The table lists the electron affinity, minimum direct gap and ionisation energy of 8 films that contain cadmium, calculated with PBE in CP2K. The crystal structures had been relaxed beforehand with a different method, LDA.

```json
[
  {"crystal": "CdO(110)", "crystal structure": "–", "film": "14 Å, Cd at the surface", "electron affinity (eV)": 5.34, "minimum direct gap (eV)": 0.3, "ionisation energy (eV)": 5.671},
  {"crystal": "MgCd3O4(110)", "crystal structure": "–", "film": "14 Å, Mg at the surface", "electron affinity (eV)": 4.61, "minimum direct gap (eV)": 0.5, "ionisation energy (eV)": 5.080},
  {"crystal": "CdSnTe2(11-20)", "crystal structure": "R-3m", "film": "4.3 Å", "electron affinity (eV)": 4.03, "minimum direct gap (eV)": 1.3, "ionisation energy (eV)": 4.835},
  {"crystal": "ZnCdTeSe(11-20)", "crystal structure": "R3m", "film": "12.7 Å", "electron affinity (eV)": 3.94, "minimum direct gap (eV)": 1.2, "ionisation energy (eV)": 5.107},
  {"crystal": "Cd3Te2Se(11-20)", "crystal structure": "P3m1", "film": "8.9 Å", "electron affinity (eV)": 3.70, "minimum direct gap (eV)": 1.6, "ionisation energy (eV)": 5.278},
  {"crystal": "CdHgTeS(11-20)", "crystal structure": "P3m1", "film": "4.3 Å", "electron affinity (eV)": 3.49, "minimum direct gap (eV)": 1.9, "ionisation energy (eV)": 5.438},
  {"crystal": "Zn3Cd2Se2S3(11-20)", "crystal structure": "R3m", "film": "3.9 Å", "electron affinity (eV)": 3.43, "minimum direct gap (eV)": 2.5, "ionisation energy (eV)": 5.935},
  {"crystal": "Cd5Te4S(11-20)", "crystal structure": "R3m", "film": "8.9 Å", "electron affinity (eV)": 3.42, "minimum direct gap (eV)": 1.6, "ionisation energy (eV)": 4.993}
]
```

Of all crystals listed, Zn3Cd2Se2S3(11-20) has the largest minimum direct gap (2.5 eV), while CdO(110) has the smallest minimum direct gap (0.3 eV). There is a tendency for the minimum direct gap to be smaller where the electron affinity is larger. The tendency does not hold for CdHgTeS(11-20) and Cd5Te4S(11-20). Although CdHgTeS(11-20) has a larger electron affinity, 3.49 eV compared with 3.42 eV, its minimum direct gap of 1.9 eV is larger than the 1.6 eV of Cd5Te4S(11-20).